Effective electron mass and band gap, calculated with r2SCAN+D3(BJ) in the unnamed code, for 8 crystals of three elements. Values are below. Note on geometry. Relaxed earlier with PBEsol, a different method.

| crystal | structure | electron mass (mₑ) | band gap (eV) |
|---|---|---|---|
| HfTi3S8 | Cm | 0.908 | 0.38 |
| Ga5SbAs4 | Cm | 0.044 | 0.65 |
| MgZn4Te5 | R3m | 0.129 | 1.92 |
| Sc3InN4 | R-3m | 0.454 | 1.04 |
| MgZn4S5 | R3m | 0.210 | 2.86 |
| Li6CdBr8 | Fm-3m | 0.386 | 3.94 |
| Ba3B2N4 | P2_12_12_1 | 1.426 | 2.89 |
| SiGe5N8 | I-4 | 0.259 | 2.74 |

Band gap shows no clear dependence on effective electron mass in these rows.